**Results for crystals that contain sodium: volume per atom, maximum zone-centre phonon frequency without LO shift, longitudinal speed of sound and density**

This table covers 14 crystals that contain sodium. Their volume per atom, maximum zone-centre phonon frequency without LO shift, longitudinal speed of sound and density come from PET-MAD-S 1.6 calculations run in UPET 0.3.1.

```
crystal        structure  volume per atom (Å³)  max. phonon at Γ, no LO shift (cm⁻¹)  longitudinal speed of sound (km/s)  density (g/cm³)
NaAuSe          P6_3/mmc                 23.02                                161.54                               2.816             7.19
NaIn2           P6_3/mmc                 26.17                                168.04                               3.306             5.34
NaIn3         Cu3Au type                 25.12                                184.88                               2.896             6.07
NaAgICl           P4/mmm                 26.61                                189.44                               3.206             4.57
Na6BiSb            P-6m2                 29.88                                198.70                               3.253             3.26
Na2Bi2TeS3            Cm                 26.11                                234.39                               3.427             5.47
NaY2Zn8In           Pmm2                 18.63                                239.24                               3.978             6.23
Ba2Na2CS           P-6m2                 25.18                                286.43                               3.631             4.01
NaAgF2            P4/mmm                 14.05                                288.70                               3.972             4.99
NaBeAs      half-Heusler                 16.42                                434.76                               5.313             3.61
Na3YF6            P2_1/c                 14.04                                481.12                               4.555             3.22
NaInF4              R-3m                 12.69                                489.91                               4.799             4.66
Na2Be2SbAs         P-6m2                 20.93                                604.31                               4.728             3.45
Na2TiWO6          P4/mmm                 11.51                                836.57                               7.583             5.39
```

- Of all entries, Na2TiWO6 reaches the highest maximum zone-centre phonon frequency without LO shift (836.57 cm⁻¹) and NaAuSe the lowest (161.54 cm⁻¹).
- The longitudinal speed of sound and the maximum zone-centre phonon frequency without LO shift mostly rise together across the table.
- The tendency fails for NaIn2 and NaAgICl. Although NaIn2 has the higher longitudinal speed of sound, 3.306 km/s against 3.206 km/s, its maximum zone-centre phonon frequency without LO shift of 168.04 cm⁻¹ is lower than the 189.44 cm⁻¹ of NaAgICl.

Whether every one of these crystals can be made is not settled by such calculations. Some are known only on paper.